The table lists the minimum direct gap, mean nearest-neighbour distance and density of 12 crystals that contain niobium, calculated with PBEsol in Quantum ESPRESSO. The mean atomic mass is not a calculated result but follows directly from the chemical formula.

| crystal | minimum direct gap (eV) | mean atomic mass (u) | mean nearest-neighbour distance (Å) | density (g/cm³) |
|---|---|---|---|---|
| NbAlO4 (C2/m) | 3.84 | 30.65 | 1.8625 | 4.32 |
| NbPO5 (P4/nmm) | 3.59 | 29.12 | 1.6040 | 4.00 |
| NbAlO4 (Pnc2) | 3.34 | 30.65 | 1.8862 | 5.05 |
| NaNb2HO6 (R3) | 2.97 | 30.58 | 1.7718 | 4.29 |
| HfNbNO3 (P2_1) | 2.60 | 55.57 | 2.0131 | 8.35 |
| Cs2NbCuSe4 (Fddd) | 2.04 | 92.27 | 2.7191 | 4.72 |
| Mg2ScNbO6 (P4/mmm) | 1.76 | 28.25 | 2.0652 | 3.79 |
| NbVO5 (Pm) | 1.41 | 31.98 | 1.8050 | 4.35 |
| NaNbN2 (R-3m) | 1.33 | 35.98 | 2.1973 | 5.07 |
| Sr3NbGaO7 (I4mm) | 1.06 | 44.79 | 2.0831 | 5.56 |
| K2NbVO6 (Fm-3m) | 0.57 | 31.80 | 2.0697 | 4.52 |
| Ba3SrTaNbS9 (P3m1) | 0.46 | 70.80 | 2.5750 | 4.44 |

Crystals with a higher density generally have a higher mean atomic mass as well. Take NbAlO4 (Pnc2) and Ba3SrTaNbS9. The density of NbAlO4 (Pnc2) is higher, 5.05 g/cm³ against 4.44 g/cm³, but its mean atomic mass, 30.65 u, is lower than that of Ba3SrTaNbS9, 70.80 u.

The volume per atom of Ba3SrTaNbS9 is 26.48 Å³, against 10.09 Å³ for NbAlO4 (Pnc2). This larger volume explains why Ba3SrTaNbS9 is the less dense crystal even though its atoms are heavier on average. Of all entries, the highest density belongs to HfNbNO3 (8.35 g/cm³) and the lowest density to Mg2ScNbO6 (3.79 g/cm³).

Such calculations leave open whether each of these crystals can be synthesized. Some of them have been described only theoretically.